**A table of mean nearest-neighbour distance, electron affinity, band gap and ionisation energy for films that contain gallium**

For 16 films that contain gallium we list here the mean nearest-neighbour distance, electron affinity, band gap and ionisation energy, which were obtained from calculations with PBEsol, carried out in the unnamed code.

| crystal | crystal structure | film | mean nearest-neighbour distance (Å) | electron affinity (eV) | band gap (eV) | ionisation energy (eV) |
|---|---|---|---|---|---|---|
| GaIn3As4(010) | Cm | 10.6 Å | 2.535 | 4.17 | 0.7 | 4.9 |
| GaCdSbSe(11-20) | R3m | 6.5 Å | 2.531 | 4.29 | 0.8 | 5.1 |
| AlGaAg2As2I2(100) | C2 | 15.3 Å | 2.498 | 4.31 | 0.6 | 4.9 |
| Ga3InSbAs3(010) | Cm | 8.3 Å | 2.490 | 3.99 | 0.9 | 4.9 |
| Ga3In2As5(100) | I-4m2 | 4.1 Å | 2.447 | 3.92 | 1.2 | 5.1 |
| Ga2In2BiP3(010) | Cm | 8.2 Å | 2.444 | 3.84 | 0.9 | 4.8 |
| AlGa4As5(11-20) | R3m | 8.0 Å | 2.434 | 4.12 | 0.9 | 5.1 |
| AlGa4As4P(010) | Cm | 7.9 Å | 2.396 | 4.15 | 1.0 | 5.1 |
| AlGa2In2P5(010) | Cm | 6.0 Å | 2.380 | 4.93 | 0.5 | 5.4 |
| AlGaAsP(010) | Cm | 17.7 Å | 2.374 | 4.41 | 0.9 | 5.3 |
| AlGa3As2P2(010) | Cm | 3.9 Å | 2.324 | 3.79 | 1.7 | 5.5 |
| GaAlP2(110) | I-42d | 3.9 Å | 2.286 | 3.86 | 2.0 | 5.8 |
| AlGa3P2N2(010) | Cm | 8.8 Å | 2.007 | 4.10 | 1.3 | 5.4 |
| AlGa3PN3(010) | Cm | 6.7 Å | 1.921 | 3.79 | 1.6 | 5.4 |
| ScGa2InO6(100) | – | 13 Å, Sc at the surface | 1.895 | 4.07 | 2.4 | 6.5 |
| Al2Ga2GeO8(001) | C2/m | 7.6 Å | 1.818 | 5.42 | 1.3 | 6.8 |

The largest mean nearest-neighbour distance in the table belongs to GaIn3As4(010) and the smallest to Al2Ga2GeO8(001), the two values being 2.535 Å and 1.818 Å. The ionisation energy broadly moves against the mean nearest-neighbour distance, so that crystals whose mean nearest-neighbour distance is larger tend to have an ionisation energy that is lower. Compare GaCdSbSe(11-20) and Ga2In2BiP3(010). Although the mean nearest-neighbour distance of GaCdSbSe(11-20) is larger (2.531 Å against 2.444 Å), its ionisation energy (5.1 eV) is higher than the 4.8 eV of Ga2In2BiP3(010). AlGa3As2P2(010) and AlGa3P2N2(010) form another such case. The mean nearest-neighbour distance of AlGa3As2P2(010) (2.324 Å) is larger than that of AlGa3P2N2(010) (2.007 Å), and still the ionisation energy of AlGa3As2P2(010) is higher, at 5.5 eV compared with 5.4 eV. AlGa3PN3(010) and ScGa2InO6(100) have nearly the same mean nearest-neighbour distance, 1.921 Å and 1.895 Å, but their ionisation energies differ clearly, at 5.4 eV and 6.5 eV.